### Poisson's ratio, mean nearest-neighbour distance and transverse speed of sound of crystals of four elements

The table below lists the Poisson's ratio, mean nearest-neighbour distance and transverse speed of sound of 8 crystals of four elements, calculated with SevenNet-0 in SevenNet.

```
crystal            Poisson's ratio  mean nearest-neighbour distance (Å)  transverse speed of sound (km/s)
AlGaCdS4 (I-4)              0.2664                                2.320                               2.4
Ga2CuAgSe4 (I-4)            0.3575                                2.479                               1.8
Y2TiNiO6 (P2_1/c)           0.3079                                2.039                               3.5
ZrHfTi4N6 (C2/m)            0.3103                                2.161                               4.0
Mg3CdTe2S2 (Cmm2)           0.3493                                2.586                               1.9
Nb2Cr2CN (P4mm)             0.3715                                2.043                               3.1
Mg2HgTe2Se (P3m1)           0.3507                                2.757                               1.6
Na3Y3Se2S4 (P-1)            0.2719                                2.810                               2.5
```

The mean nearest-neighbour distance and the transverse speed of sound show a broad tendency to run in opposite directions. Crystals with a larger mean nearest-neighbour distance mostly have a lower transverse speed of sound. The trend does not hold for all pairs. The mean nearest-neighbour distance of Na3Y3Se2S4 is larger than that of Ga2CuAgSe4 (2.810 Å against 2.479 Å), but its transverse speed of sound is higher (2.5 km/s against 1.8 km/s). Of all crystals listed, Na3Y3Se2S4 shows the largest mean nearest-neighbour distance (2.810 Å). At the other end of the range stands Y2TiNiO6, with 2.039 Å.